For 10 point defects in crystals that contain molybdenum, change in volume per atom, distance to the site's neighbours and density of states near the Fermi level were computed. The method was PBE, and the program was VASP 6.6.1. The table shows the results.

```json
[
  {"crystal": "Nb2WMo", "crystal structure": "Pmm2", "defect": "6.25% Pb", "change in volume (%)": 1.1, "mean distance to neighbours (Å)": 3.04, "DOS within 0.4 eV of the Fermi level (states/eV per atom)": 0.66},
  {"crystal": "CuIrMo6", "crystal structure": "P4/mmm", "defect": "16.7% W", "change in volume (%)": 0.3, "mean distance to neighbours (Å)": 2.80, "DOS within 0.4 eV of the Fermi level (states/eV per atom)": 0.83},
  {"crystal": "Mo3Si", "crystal structure": "Fm-3m", "defect": "In-doped, cell of 32 atoms", "change in volume (%)": 1.8, "mean distance to neighbours (Å)": 2.78, "DOS within 0.4 eV of the Fermi level (states/eV per atom)": 0.78},
  {"crystal": "TaMo", "crystal structure": "Cmmm", "defect": "12.5% Mn", "change in volume (%)": -1.6, "mean distance to neighbours (Å)": 2.77, "DOS within 0.4 eV of the Fermi level (states/eV per atom)": 0.72},
  {"crystal": "W3Mo2Si6Ge4", "crystal structure": "I4mm", "defect": "12.5% As", "change in volume (%)": 0.3, "mean distance to neighbours (Å)": 2.74, "DOS within 0.4 eV of the Fermi level (states/eV per atom)": 0.23},
  {"crystal": "WMoN2", "crystal structure": "P6_3/mmc", "defect": "25% Sn", "change in volume (%)": 7.9, "mean distance to neighbours (Å)": 2.70, "DOS within 0.4 eV of the Fermi level (states/eV per atom)": 0.41},
  {"crystal": "W4MoN5", "crystal structure": "Amm2", "defect": "10% S", "change in volume (%)": 8.4, "mean distance to neighbours (Å)": 2.57, "DOS within 0.4 eV of the Fermi level (states/eV per atom)": 0.48},
  {"crystal": "W2MoC3", "crystal structure": "P-6m2", "defect": "16.7% P", "change in volume (%)": 6.0, "mean distance to neighbours (Å)": 2.43, "DOS within 0.4 eV of the Fermi level (states/eV per atom)": 0.23},
  {"crystal": "WMo7N8", "crystal structure": "P2/m", "defect": "12.5% O", "change in volume (%)": 0.9, "mean distance to neighbours (Å)": 2.26, "DOS within 0.4 eV of the Fermi level (states/eV per atom)": 0.50},
  {"crystal": "CrMoB4", "crystal structure": "R-3m", "defect": "4.17% P", "change in volume (%)": 2.7, "mean distance to neighbours (Å)": 1.86, "DOS within 0.4 eV of the Fermi level (states/eV per atom)": 0.38}
]
```

For the 6 crystals that contain tungsten, the density of states near the Fermi level averages 0.42 states/eV per atom. For the remaining crystals it averages 0.68 states/eV per atom. Crystals with a higher density of states near the Fermi level mostly have a larger distance to the site's neighbours as well. WMo7N8 with 12.5% O does not follow this. Its density of states near the Fermi level is higher than that of W3Mo2Si6Ge4 with 12.5% As, 0.50 states/eV per atom against 0.23 states/eV per atom. Yet its distance to the site's neighbours is smaller: 2.26 Å against 2.74 Å.